## Crystals of three elements: volume per atom and effective hole mass

So what we're looking at is volume per atom and effective hole mass for 11 crystals of three elements, all calculated with PBE in GPAW 26.7.0.

| crystal | structure | volume per atom (Å³) | hole mass (mₑ) |
|---|---|---|---|
| Al3As2P | Cmc2_1 | 22.645 | 0.3 |
| Ga2TeSe | P4/mbm | 26.294 | 0.4 |
| SiSnC2 | P6_3mc | 13.346 | 0.5 |
| Pb3TeSe2 | Immm | 31.678 | 0.1 |
| Na6PbO5 | I4mm | 14.306 | 3.3 |
| Al2SbAs | Pmm2 | 26.669 | 0.3 |
| ScCuS2 | I-42d | 21.280 | 1.5 |
| Na2HCl | P4/mbm | 18.877 | 1.1 |
| TiSiO4 | I4_1md | 9.404 | 1.7 |
| ScGaO3 | P6_3/mmc | 11.514 | 1.1 |
| HfSnTe4 | I-4 | 40.914 | 0.5 |

Among these crystals, Na6PbO5 has the largest effective hole mass, 3.3 mₑ, while Pb3TeSe2 has the smallest, 0.1 mₑ. There's a tendency here in the other direction. Where the effective hole mass is larger, the volume per atom is usually smaller.

If you compare ScCuS2 with SiSnC2, it goes against the trend. ScCuS2 has the larger effective hole mass (1.5 mₑ against 0.5 mₑ), and still its volume per atom (21.280 Å³) is larger than that of SiSnC2 (13.346 Å³). Averaged over the 3 crystals that contain oxygen, the effective hole mass is 2.0 mₑ, while the others come to 0.6 mₑ.